### A computational survey of elastic constant C33 and longitudinal speed of sound in crystals of space group P-3m1

The table gives the elastic constant C33 and longitudinal speed of sound of 17 crystals of space group P-3m1, all of which I computed at the PBE level using GPAW 26.7.0.

| crystal | C33 (GPa) | longitudinal speed of sound (km/s) |
|---|---|---|
| Hf2TiC3 | 465.71 | 6.8 |
| HfTa2C3 | 541.60 | 6.5 |
| Sr2CaO3 | 171.39 | 6.2 |
| Mg3As2 | 90.23 | 4.9 |
| CaMg2Sb2 | 67.23 | 4.4 |
| Mg3Sb2 | 76.15 | 4.0 |
| Ge2PbTe3 | 75.67 | 3.6 |
| BaCd2As2 | 75.67 | 3.6 |
| Na3ICl2 | 32.68 | 3.6 |
| CaMg2Bi2 | 59.59 | 3.4 |
| NiPdBi2 | 122.81 | 3.4 |
| K2SnF6 | 43.84 | 3.2 |
| Rb2SnF6 | 26.68 | 2.8 |
| CdPb2Te3 | 58.04 | 2.8 |
| Ag3I2Br | 46.77 | 2.7 |
| Cs2SnF6 | 23.60 | 2.6 |
| Tl2SnF6 | 27.59 | 2.3 |

I observe a tendency for the longitudinal speed of sound to increase along with the elastic constant C33, with some exceptions. An exception is found for NiPdBi2 and CaMg2Sb2: the elastic constant C33 of NiPdBi2 is higher (122.81 GPa against 67.23 GPa), yet its longitudinal speed of sound is lower (3.4 km/s against 4.4 km/s). CdPb2Te3 and Na3ICl2 form a further counterexample. Here CdPb2Te3 has the higher elastic constant C33, 58.04 GPa compared with 32.68 GPa for Na3ICl2, whereas its longitudinal speed of sound, 2.8 km/s, is lower than the 3.6 km/s found for Na3ICl2. Along the series K2SnF6 43.84 GPa, Rb2SnF6 26.68 GPa, Cs2SnF6 23.60 GPa, the elastic constant C33 falls at every step.